## Zinc vacancies: calculated outward shift of the neighbours, maximum shift of a host atom, defect formation energy and maximum gap near the Fermi level

This section collects the outward shift of the neighbours, maximum shift of a host atom, defect formation energy and maximum gap near the Fermi level of 14 zinc vacancies. Every value was obtained from PBEsol calculations carried out in VASP.

```json
[
  {"crystal": "K4ZnAsP", "crystal structure": "R3m", "defect": "Zn vacancy, cell of 27 atoms", "mean outward shift of neighbours (Å)": -0.996, "max. shift of a host atom (Å)": 1.759, "defect formation energy (eV)": 1.6, "max. gap near the Fermi level (eV)": 0.750},
  {"crystal": "ZnSiAs2", "crystal structure": "I2_12_12_1", "defect": "Zn vacancy, −1% biaxial strain in the (100) plane, cell of 31 atoms", "mean outward shift of neighbours (Å)": -0.255, "max. shift of a host atom (Å)": 0.278, "defect formation energy (eV)": 2.1, "max. gap near the Fermi level (eV)": 0.949},
  {"crystal": "Zn4Te3Se", "crystal structure": "P-4m2", "defect": "Zn vacancy (next to 4 Te), cell of 31 atoms", "mean outward shift of neighbours (Å)": -0.217, "max. shift of a host atom (Å)": 0.224, "defect formation energy (eV)": 2.2, "max. gap near the Fermi level (eV)": 1.044},
  {"crystal": "MgZn2Te3", "crystal structure": "P-4m2", "defect": "Zn vacancy (site 1 of 2), cell of 23 atoms", "mean outward shift of neighbours (Å)": -0.201, "max. shift of a host atom (Å)": 0.259, "defect formation energy (eV)": 2.5, "max. gap near the Fermi level (eV)": 1.344},
  {"crystal": "Zn4CdSe4S", "crystal structure": "R3m", "defect": "Zn vacancy (site 2 of 4), cell of 29 atoms", "mean outward shift of neighbours (Å)": -0.142, "max. shift of a host atom (Å)": 0.153, "defect formation energy (eV)": 3.2, "max. gap near the Fermi level (eV)": 0.897},
  {"crystal": "ZnS", "crystal structure": "P6_3mc", "defect": "Zn vacancy (site 3 of 3), cell of 35 atoms", "mean outward shift of neighbours (Å)": -0.083, "max. shift of a host atom (Å)": 0.101, "defect formation energy (eV)": 4.1, "max. gap near the Fermi level (eV)": 1.882},
  {"crystal": "ZnSe2", "crystal structure": "Pa-3", "defect": "Zn vacancy, cell of 23 atoms", "mean outward shift of neighbours (Å)": -0.030, "max. shift of a host atom (Å)": 0.058, "defect formation energy (eV)": 1.8, "max. gap near the Fermi level (eV)": 0.652},
  {"crystal": "MgZnGe2O6", "crystal structure": "R3", "defect": "Zn vacancy, cell of 39 atoms", "mean outward shift of neighbours (Å)": 0.080, "max. shift of a host atom (Å)": 0.126, "defect formation energy (eV)": 6.0, "max. gap near the Fermi level (eV)": 3.136},
  {"crystal": "TiZn2O4", "crystal structure": "P4_322", "defect": "Zn vacancy (6-fold site), cell of 27 atoms", "mean outward shift of neighbours (Å)": 0.107, "max. shift of a host atom (Å)": 0.153, "defect formation energy (eV)": 5.2, "max. gap near the Fermi level (eV)": 2.531},
  {"crystal": "ZnCdSn2O6", "crystal structure": "R3", "defect": "Zn vacancy, cell of 39 atoms", "mean outward shift of neighbours (Å)": 0.116, "max. shift of a host atom (Å)": 0.152, "defect formation energy (eV)": 6.2, "max. gap near the Fermi level (eV)": 1.415},
  {"crystal": "ZnSnO3", "crystal structure": "R32", "defect": "Zn vacancy, cell of 39 atoms", "mean outward shift of neighbours (Å)": 0.127, "max. shift of a host atom (Å)": 0.197, "defect formation energy (eV)": 5.8, "max. gap near the Fermi level (eV)": 1.172},
  {"crystal": "MgZnSn2O6", "crystal structure": "R3", "defect": "Zn vacancy, cell of 39 atoms", "mean outward shift of neighbours (Å)": 0.148, "max. shift of a host atom (Å)": 0.161, "defect formation energy (eV)": 6.4, "max. gap near the Fermi level (eV)": 2.144},
  {"crystal": "Mg3ZnS4", "crystal structure": "Pm-3m", "defect": "Zn vacancy, cell of 31 atoms", "mean outward shift of neighbours (Å)": 0.174, "max. shift of a host atom (Å)": 0.174, "defect formation energy (eV)": 2.4, "max. gap near the Fermi level (eV)": 1.664},
  {"crystal": "MgZn4O5", "crystal structure": "I-4", "defect": "Zn vacancy, cell of 29 atoms", "mean outward shift of neighbours (Å)": 0.208, "max. shift of a host atom (Å)": 0.221, "defect formation energy (eV)": 5.8, "max. gap near the Fermi level (eV)": 1.389}
]
```

In these crystals, a higher defect formation energy generally goes along with a larger maximum gap near the Fermi level. The trend does not hold for every pair. For the Zn vacancy in ZnCdSn2O6 the defect formation energy is 6.2 eV, higher than the 5.2 eV of the Zn vacancy in TiZn2O4, but the maximum gap near the Fermi level of the Zn vacancy in ZnCdSn2O6 is 1.415 eV, which is smaller than the 2.531 eV found for the Zn vacancy in TiZn2O4. For the 6 crystals that contain oxygen, the defect formation energy averages 5.9 eV. The remaining entries average 2.5 eV. Among all entries, the highest defect formation energy is found for the Zn vacancy in MgZnSn2O6 and the lowest defect formation energy for the Zn vacancy in K4ZnAsP, with values of 6.4 eV and 1.6 eV respectively.

The energies listed are for neutral defects, where atoms are exchanged with the pure elements.